# Calculated maximum shift of a host atom and density of states near the Fermi level across hafnium vacancies

We compute the maximum shift of a host atom and density of states near the Fermi level of 9 hafnium vacancies with PBEsol, using VASP 6.6.1, and collect the results in the table.

\begin{tabular}{lrrrr}
\hline
crystal & crystal structure & defect & max. shift of a host atom (Å) & DOS within 0.4 eV of the Fermi level (states/eV per atom) \\
\hline
HfB2 & P6/mmm & Hf vacancy, cell of 23 atoms & 0.013 & 0.16 \\
HfPtSi2 & Pmn2\_1 & Hf vacancy, cell of 31 atoms & 0.208 & 0.35 \\
ZrHf3C2N2 & I4/mmm & Hf vacancy (next to 2 C and 4 N), cell of 31 atoms & 0.109 & 0.18 \\
Hf2Al3Cu & Cm & Hf vacancy (site 2 of 2), cell of 35 atoms & 0.218 & 0.41 \\
HfTiCO & R3m & Hf vacancy, cell of 27 atoms & 0.146 & 0.32 \\
ZrHf2C3 & P-3m1 & Hf vacancy, cell of 23 atoms & 0.096 & 0.30 \\
HfBe2 & P6/mmm & Hf vacancy, cell of 35 atoms & 0.115 & 0.57 \\
HfTiN2 & P-6m2 & Hf vacancy, cell of 35 atoms & 0.076 & 0.29 \\
Hf3TiC4 & Pmmm & Hf vacancy (site 2 of 2), cell of 31 atoms & 0.088 & 0.25 \\
\hline
\end{tabular}

Crystals with a higher density of states near the Fermi level mostly have a larger maximum shift of a host atom as well. The Hf vacancy in HfBe2 and the Hf vacancy in HfPtSi2 run against this tendency: the Hf vacancy in HfBe2 has the higher density of states near the Fermi level of the two (0.57 states/eV per atom against 0.35 states/eV per atom), yet its maximum shift of a host atom, 0.115 Å, is smaller than that of the Hf vacancy in HfPtSi2, 0.208 Å. The tendency also fails for the Hf vacancy in HfTiN2 and the Hf vacancy in ZrHf3C2N2. Here the Hf vacancy in HfTiN2 reaches 0.29 states/eV per atom in density of states near the Fermi level against 0.18 states/eV per atom for the Hf vacancy in ZrHf3C2N2, so its density of states near the Fermi level is higher, yet its maximum shift of a host atom is smaller, with 0.076 Å against 0.109 Å.